This table covers band gaps for 11 crystals of three elements. The numbers come from calculations. They were run in GPAW with HSE06@PBE. A separate method was used for the structures. They were relaxed with PBE+D3(BJ) first. The mean atomic mass is not a calculated result. It follows from the formula.

| crystal | structure | mean atomic mass (u) | band gap (eV) |
|---|---|---|---|
| Si2CO2 | I-4m2 | 20 | 4.0 |
| ZnCdBr4 | C2/m | 83 | 3.9 |
| CaHBr | P4/nmm | 40 | 5.3 |
| BiSeCl | Pnma | 108 | 2.3 |
| Bi5SbTe9 | Cm | 154 | 0.5 |
| W2TeS3 | P3m1 | 99 | 1.0 |
| As4S3O3 | C2 | 44 | 3.0 |
| Zn2AsBr | P2 | 71 | 1.2 |
| Mo3Se2S4 | P1 | 64 | 1.2 |
| MgH2O2 | P-3m1 | 12 | 6.4 |
| K5PH2 | P4/mmm | 29 | 1.2 |

MgH2O2 has the largest band gap in the table, at 6.4 eV. Bi5SbTe9 has the smallest, at 0.5 eV. A larger band gap mostly goes with a lower mean atomic mass. The link is not strict. An exception is ZnCdBr4 compared with K5PH2. Its band gap is larger: 3.9 eV versus 1.2 eV. Its mean atomic mass is higher: 83 u versus 29 u. Split the table into two groups. The 3 crystals that contain oxygen have a mean band gap of 4.5 eV. The rest average 2.1 eV.